# Calculated volume per atom and formation energy of crystals that contain cobalt

Calculated values of volume per atom and formation energy are reported here for 12 crystals that contain cobalt. All calculations used LDA as implemented in GPAW 26.7.0.

| crystal | structure | volume per atom (Å³) | formation energy (eV/atom) |
|---|---|---|---|
| CoGeTe2 | C2/m | 19.981 | 0.0086 |
| Ti4CoIr3Sb4 | P-43m | 17.885 | -0.7900 |
| CoPtMo2Si8 | P2/m | 14.626 | -0.2551 |
| TiAl5Co | P4/mmm | 14.608 | -0.4699 |
| CoAg | WC type | 13.272 | 0.4773 |
| Al2Co2Ni | P3m1 | 12.282 | -0.2697 |
| ZrCo6Si6 | P6/mmm | 11.503 | -0.7159 |
| CoRuSi2 | P4/mmm | 11.245 | -0.5832 |
| Sr2FeCoO6 | Fm-3m | 10.438 | -2.2159 |
| LuYCo6B4 | P6/mmm | 10.155 | -0.6224 |
| YCoO3 | R-3c | 9.662 | -2.6393 |
| VCoO4 | Cmmm | 8.755 | -2.0583 |

CoGeTe2 has the largest volume per atom, at 19.981 Å³. VCoO4 has the smallest, at 8.755 Å³. Where the volume per atom is larger, the formation energy is usually higher too. Ti4CoIr3Sb4 and Al2Co2Ni do not follow this tendency. Ti4CoIr3Sb4 has the larger volume per atom (17.885 Å³ against 12.282 Å³), but its formation energy is lower (-0.7900 eV/atom against -0.2697 eV/atom). The mean volume per atom is 9.618 Å³ among the 3 crystals that contain oxygen and 13.951 Å³ among the rest.

LDA usually gives volumes slightly smaller than measured, and so densities slightly too high.